**Crystals that contain germanium: transverse speed of sound and longitudinal speed of sound**

For 13 crystals that contain germanium, the table gives the transverse speed of sound and longitudinal speed of sound, as calculated with MACE-MPA-0+D3(BJ) in MACE 0.3.16.

```json
[
  {"crystal": "SiGe2SnO8", "structure": "P-1", "transverse speed of sound (km/s)": 4.534, "longitudinal speed of sound (km/s)": 8.21},
  {"crystal": "SiGe2SnO8", "structure": "Pm", "transverse speed of sound (km/s)": 4.703, "longitudinal speed of sound (km/s)": 8.20},
  {"crystal": "GeO2", "structure": "rutile", "transverse speed of sound (km/s)": 4.707, "longitudinal speed of sound (km/s)": 8.07},
  {"crystal": "SiGe2SnO8", "structure": "Pmmm", "transverse speed of sound (km/s)": 4.561, "longitudinal speed of sound (km/s)": 8.06},
  {"crystal": "HfSiGe2O8", "structure": "Cmmm", "transverse speed of sound (km/s)": 4.530, "longitudinal speed of sound (km/s)": 7.88},
  {"crystal": "ZrGeO4", "structure": "Pmn2_1", "transverse speed of sound (km/s)": 4.032, "longitudinal speed of sound (km/s)": 7.60},
  {"crystal": "ZrHfGe2O8", "structure": "I-4", "transverse speed of sound (km/s)": 3.641, "longitudinal speed of sound (km/s)": 6.96},
  {"crystal": "Mg2Ge3O8", "structure": "C2/m", "transverse speed of sound (km/s)": 3.343, "longitudinal speed of sound (km/s)": 6.68},
  {"crystal": "Mg3ZnGe2O8", "structure": "P-3m1", "transverse speed of sound (km/s)": 3.264, "longitudinal speed of sound (km/s)": 6.39},
  {"crystal": "Hf4Si3GeO16", "structure": "P-43m", "transverse speed of sound (km/s)": 2.402, "longitudinal speed of sound (km/s)": 6.29},
  {"crystal": "HfGe5N4O6", "structure": "Cm", "transverse speed of sound (km/s)": 3.317, "longitudinal speed of sound (km/s)": 6.26},
  {"crystal": "In2GeSnO7", "structure": "Cm", "transverse speed of sound (km/s)": 2.687, "longitudinal speed of sound (km/s)": 5.18},
  {"crystal": "SiGe2SnO8", "structure": "P1", "transverse speed of sound (km/s)": 2.376, "longitudinal speed of sound (km/s)": 3.48}
]
```

The transverse speed of sound is highest for GeO2 (4.707 km/s) and lowest for SiGe2SnO8 (P1) (2.376 km/s). Longitudinal speed of sound and transverse speed of sound mostly rise together: a higher longitudinal speed of sound usually means a higher transverse speed of sound. SiGe2SnO8 (P-1) and GeO2 go against this. SiGe2SnO8 (P-1) has the higher longitudinal speed of sound (8.21 km/s against 8.07 km/s), yet its transverse speed of sound is lower: 4.534 km/s against 4.707 km/s.